**Computed maximum gap near the Fermi level, maximum shift of a host atom and defect formation energy across point defects in crystals that contain silicon**

Calculations with r2SCAN+rVV10 in the unnamed code provided the maximum gap near the Fermi level, maximum shift of a host atom and defect formation energy of 14 point defects in crystals that contain silicon, which are summarized in the table below.

| crystal | crystal structure | defect | max. gap near the Fermi level (eV) | max. shift of a host atom (Å) | defect formation energy (eV) |
|---|---|---|---|---|---|
| Cs2SiF6 | Fm-3m | Cu interstitial, cell of 37 atoms | 2.06 | 0.009 | 3.9 |
| SiGe | zinc blende | Si-on-Ge antisite, cell of 32 atoms | 0.74 | 0.033 | 0.0 |
| SiSnS4 | P-4m2 | Si-on-S antisite (next to 2 Si), cell of 24 atoms | 0.55 | 0.070 | 3.1 |
| SiGe2Sn | P-4m2 | Ge-on-Sn antisite, cell of 32 atoms | 0.32 | 0.132 | -0.1 |
| SiGeO4 | Cmmm | Si vacancy, cell of 23 atoms | 3.91 | 0.182 | 15.4 |
| SiC4 | R-3m | Si vacancy, cell of 69 atoms | 1.12 | 0.208 | 6.1 |
| Si3N4 | P6_3/m | Si vacancy, cell of 41 atoms | 3.81 | 0.211 | 9.1 |
| CdSiSnO5 | C2/c | Cd vacancy, cell of 47 atoms | 2.42 | 0.243 | 6.4 |
| Si3Ge2 | Imm2 | Ge vacancy (site 4 of 4), cell of 29 atoms | 0.21 | 0.293 | 3.5 |
| ZrHf2Si4SnO16 | Immm | Hf-on-Si antisite (site 2 of 2), cell of 24 atoms | 3.11 | 0.392 | -2.5 |
| Si6Ge3Sn | Imm2 | O interstitial, cell of 31 atoms | 0.31 | 0.421 | -3.1 |
| Si3GeO8 | P1 | Ge-on-Si antisite (site 2 of 3), cell of 24 atoms | 5.36 | 0.491 | 3.8 |
| Tl2HgSiTe4 | I-42m | Si vacancy, cell of 31 atoms | 0.61 | 0.874 | 2.2 |
| Zn2SiO4 | I-42d | Si interstitial, cell of 29 atoms | 1.74 | 1.301 | 4.5 |

The maximum shift of a host atom does not follow the defect formation energy in any evident way for this set of crystals. Among these crystals, the Si interstitial in Zn2SiO4 has the largest maximum shift of a host atom (1.301 Å), while the Cu interstitial in Cs2SiF6 has the smallest (0.009 Å). The defect energies are for neutral defects, with atoms exchanged with the pure elements.